**Mean nearest-neighbour distance and net spin moment per atom of crystals that contain tellurium**

The mean nearest-neighbour distance and net spin moment per atom of 6 crystals that contain tellurium are shown below. They were computed with VASP 6.6.1 at the PBE+D3(BJ) level. Unlike the other values, the mean atomic mass follows directly from the formula.

| crystal | structure | mean nearest-neighbour distance (Å) | net moment per atom (μB) | mean atomic mass (u) |
|---|---|---|---|---|
| VMoTe2S2 | P3m1 | 2.4850 | 0.1 | 77.70 |
| CrSiTe3 | R-3 | 2.5209 | 0.6 | 92.58 |
| NbFeTe3 | P2_1/m | 2.6494 | 0.4 | 106.31 |
| NbVTe4 | P-6m2 | 2.7373 | 0.1 | 109.04 |
| MnBi2Te2Se2 | R-3m | 2.8587 | 0.7 | 126.58 |
| TiPt2Te5Se | P3m1 | 2.6795 | 0.0 | 128.33 |

The smallest mean nearest-neighbour distance is found for VMoTe2S2, with 2.4850 Å. The largest is found for MnBi2Te2Se2, with 2.8587 Å. The table shows a tendency. The larger the mean nearest-neighbour distance, the higher the mean atomic mass, in most cases. The tendency does not hold for NbVTe4 and TiPt2Te5Se. The mean nearest-neighbour distance of NbVTe4 is larger: 2.7373 Å against 2.6795 Å. But its mean atomic mass is lower: 109.04 u against 128.33 u.